All values below are calculated results, not measurements: surface energy and electron affinity of 12 films that contain silicon, obtained with PBEsol using GPAW 26.7.0.

```
crystal,crystal structure,film,surface energy (J/m²),electron affinity (eV)
Cs2SiF6(110),Fm-3m,9.4 Å,0.159,1.348
Si2CN4(100),Aea2,5.5 Å,1.325,2.881
HfSiC2(11-20),R3m,6.6 Å,1.704,3.049
MgSiN2(11-20),P3m1,6.2 Å,1.092,3.094
SrCu2SiS4(100),I-42m,6.1 Å,0.377,3.426
ZrSiN2F2(010),Fdd2,4.9 Å,0.996,3.726
SiO2(001),P4_12_12,15.8 Å,2.026,4.246
ZnSiN2(11-20),R3m,9.2 Å,1.218,4.247
SiGeAs2O(010),Cc,6.3 Å,0.163,4.248
SnGeSiC(11-20),P3m1,7.4 Å,0.901,4.339
Si2Ge5C(11-20),P3m1,7.5 Å,0.541,4.500
SiGeSn2O8(010),Cmm2,9.6 Å,1.145,6.402
```

Surface energy ranges from 0.159 J/m² for Cs2SiF6(110) to 2.026 J/m² for SiO2(001). In this set, surface energy does not follow electron affinity in any clear way.